Scope: 18 crystals that contain antimony. Quantities: minimum direct gaps. Method: mBJ, run in VASP. Before these calculations, all structures had been relaxed with r2SCAN. Unlike the other columns, the mean atomic mass is fixed by the formula alone.

| crystal | structure | mean atomic mass (u) | minimum direct gap (eV) |
|---|---|---|---|
| K2NaSbCl6 | Fm-3m | 43.6 | 4.0 |
| K2LiSbCl6 | Fm-3m | 42.0 | 3.9 |
| K2AgSbCl6 | Fm-3m | 52.1 | 3.1 |
| K2AuSbCl6 | Fm-3m | 61.0 | 2.0 |
| AgSbS2 | C2/c | 73.4 | 1.9 |
| K2CuSbCl6 | Fm-3m | 47.6 | 1.9 |
| Al3SbAsP | Cm | 51.4 | 1.5 |
| B3SbAsP | Cm | 43.3 | 1.5 |
| AlGa3SbAs3 | Cm | 72.8 | 1.2 |
| ScNiSb | half-Heusler | 75.1 | 1.2 |
| AlGa2InSb4 | Pmm2 | 96.0 | 0.8 |
| Ba2AgSb | Heusler | 126.1 | 0.8 |
| Bi3SbTe5Se | Cm | 146.6 | 0.8 |
| RuSb2 | Pnnm | 114.9 | 0.6 |
| Pb2Sb2Te3S2 | Cm | 122.8 | 0.5 |
| Ga2In3Sb5 | Cm | 109.3 | 0.4 |
| GaSbTeS2 | Imm2 | 76.6 | 0.3 |
| In2SbAs | P-4m2 | 106.6 | 0.2 |

Most crystals with a larger minimum direct gap show a lower mean atomic mass. One exception is Ba2AgSb against GaSbTeS2: Ba2AgSb has the larger minimum direct gap (0.8 eV against 0.3 eV), yet its mean atomic mass is higher (126.1 u against 76.6 u). The comparison of Bi3SbTe5Se with In2SbAs gives another exception. The values of minimum direct gap are 0.8 eV for Bi3SbTe5Se and 0.2 eV for In2SbAs, and those of mean atomic mass are 146.6 u and 106.6 u. The minimum direct gap of Bi3SbTe5Se is thus larger, while its mean atomic mass is higher. The minimum direct gap ranges from 0.2 eV for In2SbAs to 4.0 eV for K2NaSbCl6.